## Band gap and surface energy of films that contain antimony

Using PBEsol in GPAW with local orbitals, we calculated the band gap and surface energy of 7 films that contain antimony, and the results are listed below.

| crystal | crystal structure | film | band gap (eV) | surface energy (J/m²) |
|---|---|---|---|---|
| GaSb(110) | zinc blende | 8.6 Å | 0.591 | 0.571 |
| In3Sb2As(010) | Imm2 | 6.8 Å | 0.256 | 0.516 |
| SbSe3(100) | P4/mmm | 5.8 Å | 0.000 | 0.552 |
| InCo2Sb(100) | P2_1 | 4.9 Å | 0.000 | 1.056 |
| CdAgSb(110) | half-Heusler | 11.6 Å | 0.000 | 0.712 |
| Rb2SbBr6(111) | Fm-3m | 6.1 Å | 0.000 | 0.133 |
| Sn2SbBr(11-20) | P-6m2 | 8.5 Å | 0.000 | 0.439 |

Of all entries, InCo2Sb(100) has the highest surface energy at 1.056 J/m², and Rb2SbBr6(111) has the lowest surface energy at 0.133 J/m². No clear pattern connects band gap with surface energy across the table.